### Calculated Fermi velocity, formation energy, density of states near the Fermi level and net spin moment per atom of crystals of space group P4mm

Table contents: Fermi velocity, formation energy, density of states near the Fermi level and net spin moment per atom of 7 crystals of space group P4mm, from PBE calculations performed with CP2K 2026.2.

```
crystal   mean Fermi velocity (×10⁵ m/s)  formation energy (eV/atom)  DOS within 0.2 eV of the Fermi level (states/eV per atom)  net moment per atom (μB)
FeCoSiGe                            2.51                     −0.0956                                                       0.71                       0.0
NbAlCoNi                            3.33                     −0.3822                                                       0.65                       0.0
CoNiSiGe                            3.63                     −0.1445                                                       0.57                       0.1
TiCoCuPt                            2.12                     −0.4111                                                       0.52                       0.0
TiCoNiCu                            2.85                     −0.2324                                                       0.42                       0.1
Al2CoCu                             4.87                     −0.2160                                                       0.40                       0.2
AlGaCoPd                            6.72                     −0.5529                                                       0.33                       0.2
```

Crystals with a higher Fermi velocity tend to have a larger net spin moment per atom. For NbAlCoNi and TiCoNiCu the trend does not hold: NbAlCoNi has the higher Fermi velocity (3.33 ×10⁵ m/s, 2.85 ×10⁵ m/s for TiCoNiCu), and its net spin moment per atom of 0.0 μB is smaller than the 0.1 μB of TiCoNiCu. The Fermi velocity averages 4.97 ×10⁵ m/s over the 3 entries that contain aluminium and 2.78 ×10⁵ m/s over all other entries. The highest Fermi velocity is found for AlGaCoPd, the lowest Fermi velocity for TiCoCuPt.

Such calculations give no indication of whether every crystal here can be made. Some are hypothetical.